Band gaps: crystals that contain yttrium

This table holds calculated band gaps for 7 crystals that contain yttrium. The method is TPSS, and the program is VASP. All structures were first relaxed with LDA. The calculations here then started from them. The column with the mean atomic mass needs no calculation. The formula fixes it.

```
crystal,structure,band gap (eV),mean atomic mass (u)
Y6GaPbC2,P4/mmm,0.000,83.4
Y6GaPbBC,P4mm,0.000,83.3
Y6GaPbB2,P4/mmm,0.000,83.2
YAlGa2As4,Pm,0.658,69.4
Y3InN4,Cmmm,0.838,54.7
YAlGa2N4,Pm,1.731,38.9
YAl3O6,R3,5.377,26.6
```

Crystals with a larger band gap mostly have a lower mean atomic mass. The 3 crystals that contain aluminium have a mean band gap of 2.589 eV. The others average 0.209 eV.